## Crystals that contain yttrium: band gap and density

The table below holds band gap and density for 11 crystals that contain yttrium. All values were calculated with PBE using VASP.

```
crystal            band gap (eV)  density (g/cm³)
YMgTl (P-62m)              0.000             6.84
BaYFeCuO5 (P4mm)           0.000             5.95
YAlIn2N4 (I-4m2)           0.000             6.64
Y6MgAg (P-6m2)             0.000             4.78
LaY (R-3m)                 0.000             5.48
YSc6GaN8 (Pmm2)            0.214             4.77
YSc2GaN4 (P4/mmm)          0.298             5.21
YSc3In2N6 (Pmm2)           1.115             5.90
Y12SiO20 (I23)             3.165             5.52
Y2Hf2O7 (Fd-3m)            3.319             7.42
Y3GaO6 (R3)                4.066             5.35
```

Density versus band gap: no discernible pattern. Of all entries, Y2Hf2O7 has the highest density and YSc6GaN8 the lowest (7.42 g/cm³ and 4.77 g/cm³). Calculations like these say nothing about whether each crystal can actually be made. Some of them exist only on paper.